## Surface energy and mean nearest-neighbour distance for a set of films that contain indium

The following table gathers calculated surface energy and mean nearest-neighbour distance for 8 films that contain indium. The calculations were performed in UPET 0.3.1 at the PET-OMat-S level.

```
crystal,crystal structure,film,surface energy (J/m²),mean nearest-neighbour distance (Å)
GaIn2N3(100),Cmc2_1,10.4 Å,1.391,2.026
GaIn2Sb2As(100),Imm2,8.9 Å,0.356,2.626
AlIn4As2P3(11-20),R3m,4.2 Å,0.427,2.486
Al2GaIn2P5(010),Cm,7.9 Å,0.705,2.395
ScInN2(11-20),R-3m,4.9 Å,2.062,2.205
AlInSbAs(11-20),R3m,6.6 Å,0.505,2.567
Al4InSb5(100),Imm2,6.7 Å,0.504,2.706
NaIn2(10-11),P6/mmm,11.1 Å,0.281,3.107
```

A larger mean nearest-neighbour distance tends to go with a lower surface energy in this table. Compare ScInN2(11-20) with GaIn2N3(100). With 2.205 Å against 2.026 Å, ScInN2(11-20) has a larger mean nearest-neighbour distance, yet its surface energy of 2.062 J/m² is higher than the 1.391 J/m² of GaIn2N3(100). The extremes of surface energy are found in ScInN2(11-20) (2.062 J/m²) and NaIn2(10-11) (0.281 J/m²).